### Computed values of mean nearest-neighbour distance, shear modulus, Poisson's ratio and Debye temperature for crystals that contain tin

I used tblite with GFN1-xTB to calculate the mean nearest-neighbour distance, shear modulus, Poisson's ratio and Debye temperature of 13 crystals that contain tin. The table collects the results.

| crystal | structure | mean nearest-neighbour distance (Å) | shear modulus (GPa) | Poisson's ratio | elastic Debye temperature (K) |
|---|---|---|---|---|---|
| Si7SnC8 | Pm | 1.9299 | 125.2 | 0.24 | 849.12 |
| Si5GeSnC3 | Cm | 2.0252 | 52.1 | 0.30 | 485.36 |
| Si3Ge5SnPb | P1 | 2.4953 | 31.3 | 0.30 | 281.81 |
| Si5Ge4Sn3 | P3m1 | 2.4901 | 28.4 | 0.31 | 291.10 |
| Si9Sn2C | P3 | 2.2517 | 43.6 | 0.31 | 437.03 |
| Si10GeSn5 | P2 | 2.4605 | 26.8 | 0.32 | 296.50 |
| Si6SnPb | P-42m | 2.4823 | 28.6 | 0.33 | 301.68 |
| Si2Ge3Sn3 | Fmm2 | 2.5073 | 25.2 | 0.34 | 253.53 |
| SiGe2Sn3 | P3m1 | 2.6236 | 22.2 | 0.35 | 224.76 |
| Si5SnC2 | Amm2 | 2.0992 | 37.8 | 0.35 | 428.74 |
| Si4GeSn3 | P2 | 2.4763 | 22.3 | 0.35 | 254.84 |
| GeSn | Pmma | 2.5688 | 20.9 | 0.36 | 212.34 |
| Ge8Sn3C | Pm | 2.3630 | 20.2 | 0.37 | 221.82 |

The shear modulus ranges from 20.2 GPa for Ge8Sn3C to 125.2 GPa for Si7SnC8. I find that a higher shear modulus usually goes with a higher Debye temperature here.

I note Si3Ge5SnPb and Si10GeSn5 as one departure from the rule. The shear modulus of Si3Ge5SnPb (31.3 GPa) is higher than that of Si10GeSn5 (26.8 GPa), and still its Debye temperature, 281.81 K, is lower than 296.50 K. For the crystals that contain germanium, 9 in all, the shear modulus averages 27.7 GPa, while the others average 58.8 GPa.